# Density of states near the Fermi level, maximum atomic spin moment and degree of spin polarisation near the Fermi level of crystals that contain selenium

For this exercise I calculated the density of states near the Fermi level, maximum atomic spin moment and degree of spin polarisation near the Fermi level of 8 crystals that contain selenium with LDA, running SIESTA 5.4.2, and collected the results in the table below. All calculations start from structures relaxed with another method, PBE+D3(BJ). Only the mean atomic mass is not a calculated result here. The formula determines it.

```
crystal,structure,DOS within 0.2 eV of the Fermi level (states/eV per atom),mean atomic mass (u),max. spin moment of an atom (μB),degree of spin polarisation (%)
VSnSe2S2,P-6m2,0.40,65.3,0.716,47.35
VPSe4,P-6m2,0.47,66.3,0.748,11.34
Hf2VSe2S4,Cm,0.49,77.1,1.125,79.85
VMoSe4,P-6m2,0.35,77.1,0.816,26.16
VInSe4,P2/m,0.57,80.3,0.356,18.31
VSnSe4,P3m1,0.45,80.9,1.387,70.81
VPbSe3S,P3m1,0.64,87.9,1.330,55.68
VBiSe4,P-6m2,0.62,96.0,0.869,24.86
```

Crystals with a higher mean atomic mass mostly have a higher density of states near the Fermi level as well. Not every pair fits. The density of states near the Fermi level of VSnSe4 is lower than that of Hf2VSe2S4 (0.45 states/eV per atom against 0.49 states/eV per atom), although the mean atomic mass of VSnSe4 is higher (80.9 u against 77.1 u). No crystal in the table has a density of states near the Fermi level above that of VPbSe3S (0.64 states/eV per atom) or below that of VMoSe4 (0.35 states/eV per atom).